**A table of net spin moment per atom, formation energy and volume per atom for crystals that contain oxygen**

For this table we took 10 crystals that contain oxygen and ran PBE calculations in Quantum ESPRESSO to get their net spin moment per atom, formation energy and volume per atom.

| crystal | structure | net moment per atom (μB) | formation energy (eV/atom) | volume per atom (Å³) |
|---|---|---|---|---|
| LaCrO3 | R-3c | 0.0 | -2.7960 | 11.8 |
| YFeO3 | R-3c | 0.0 | -2.3750 | 11.5 |
| CrGa2O4 | spinel | 0.0 | -1.5745 | 11.1 |
| Sr2NbVO6 | P4/mmm | 0.2 | -2.8076 | 12.6 |
| Sr2HfRuO6 | P4/mmm | 0.2 | -2.5534 | 13.3 |
| LiV2O4 | spinel | 0.4 | -2.3291 | 10.1 |
| NbFePb2O6 | Pmm2 | 0.5 | -1.7232 | 14.7 |
| La2AlFeO6 | C2/m | 0.5 | -2.8150 | 11.9 |
| Sr2Co2O5 | P4/mmm | 0.6 | -1.7962 | 12.5 |
| LiMnPO4 | Pnma | 0.7 | -2.1161 | 11.1 |

Between net spin moment per atom and formation energy we found no clear relation in this table.